# Volume per atom and effective electron mass in crystals that contain magnesium

Below you find the volume per atom and effective electron mass of 9 crystals that contain magnesium. None of these values were measured. They were calculated with r2SCAN in VASP 6.6.1.

| crystal | volume per atom (Å³) | electron mass (mₑ) |
|---|---|---|
| MgCdSe2 (P3m1) | 27.55 | 0.159 |
| MgCd2TeS2 (Cc) | 27.40 | 0.176 |
| MgZnSe2 (R3m) | 24.44 | 0.158 |
| Mg5Hg3SeS7 (P3m1) | 24.32 | 0.195 |
| Mg2Zn3HgS6 (P3m1) | 21.57 | 0.234 |
| MgSnO3 (P4mm) | 13.66 | 0.249 |
| Mg2CdO3 (R3) | 13.26 | 0.299 |
| Mg3Zn3SeO5 (R32) | 13.04 | 0.225 |
| MgHfCdGeO6 (R3) | 11.02 | 0.352 |

Let us start with the effective electron mass. MgHfCdGeO6 has the largest effective electron mass in the table, at 0.352 mₑ. MgZnSe2 has the smallest, at 0.158 mₑ. A pattern appears when we sort by effective electron mass. As the effective electron mass becomes larger, the volume per atom mostly becomes smaller. Some crystals may break the pattern. Not every crystal follows this trend. Compare MgSnO3 with Mg3Zn3SeO5. MgSnO3 has the larger effective electron mass of the two, 0.249 mₑ against 0.225 mₑ. Yet its volume per atom is larger, 13.66 Å³ against 13.04 Å³.